**Debye temperature and mean nearest-neighbour distance in a set of crystals of space group R-3**

All of the numbers in the following table come from calculations with PET-OMAD-S, run in UPET. They give the Debye temperature and mean nearest-neighbour distance of 14 crystals of space group R-3.

| crystal | elastic Debye temperature (K) | mean nearest-neighbour distance (Å) |
|---|---|---|
| NaLiN2O6 | 414.69 | 1.459 |
| CaCdC2O6 | 428.54 | 1.498 |
| AlGaF6 | 522.88 | 1.825 |
| Na2MoSiO6 | 827.13 | 1.928 |
| LiNbO3 | 430.27 | 1.935 |
| CdTiO3 | 426.52 | 1.945 |
| CdGeO3 | 414.99 | 1.955 |
| CdPdF6 | 247.74 | 1.959 |
| HfAg2MoO6 | 409.26 | 2.018 |
| KSbO3 | 357.56 | 2.126 |
| MgSiS3 | 506.05 | 2.339 |
| PdPt3As8 | 339.61 | 2.452 |
| CuAg3Au2Sn6 | 176.92 | 2.720 |
| Sn | 186.16 | 2.861 |

The Debye temperature and the mean nearest-neighbour distance generally move in opposite directions here: where the Debye temperature is higher, the mean nearest-neighbour distance is usually smaller. We should not expect the rule to hold for every pair. For MgSiS3 and NaLiN2O6, the Debye temperature values are 506.05 K and 414.69 K, so MgSiS3 has the higher one, but the mean nearest-neighbour distance values are 2.339 Å and 1.459 Å, and the mean nearest-neighbour distance of MgSiS3 is larger.